# Crystals that contain potassium: effective electron mass, c-axis lattice thermal conductivity at 300 K and minimum optical phonon frequency

This table holds effective electron mass, c-axis lattice thermal conductivity at 300 K and minimum optical phonon frequency for 9 crystals that contain potassium, all calculated in VASP at the PBEsol level.

\begin{tabular}{lrrr}
\hline
crystal & electron mass (mₑ) & c-axis lattice thermal conductivity at 300 K (W/(m K)) & min. optical phonon at Γ (cm⁻¹) \\
\hline
KMgP (P4/nmm) & 0.20 & 1.9 & 107.2 \\
KMgAs (P4/nmm) & 0.14 & 1.6 & 99.4 \\
KLiMgTe2 (I-4m2) & 0.20 & 0.6 & 60.6 \\
KLaSe2 (R-3m) & 0.61 & 1.5 & 93.2 \\
KIrS2 (P-3m1) & 0.43 & 3.5 & 98.5 \\
KAlC2O6 (R-3) & 1.30 & 1.7 & 125.3 \\
KZnAs (P-6m2) & 0.05 & 1.3 & 92.6 \\
K4HgP2 (R-3m) & 0.29 & 1.2 & 52.2 \\
K2PtCl4 (P4/mmm) & 0.86 & 0.5 & 80.5 \\
\hline
\end{tabular}

As a rule, the minimum optical phonon frequency is higher in crystals whose c-axis lattice thermal conductivity at 300 K is higher. Compare KIrS2 and KAlC2O6: c-axis lattice thermal conductivity at 300 K is 3.5 W/(m K) and 1.7 W/(m K), minimum optical phonon frequency is 98.5 cm⁻¹ and 125.3 cm⁻¹. So KIrS2 has the higher c-axis lattice thermal conductivity at 300 K but the lower minimum optical phonon frequency. A further case runs against the trend. K2PtCl4 has a c-axis lattice thermal conductivity at 300 K of 0.5 W/(m K) and a minimum optical phonon frequency of 80.5 cm⁻¹, while K4HgP2 has 1.2 W/(m K) and 52.2 cm⁻¹, so K4HgP2 has the higher c-axis lattice thermal conductivity at 300 K of the two, yet its minimum optical phonon frequency is lower.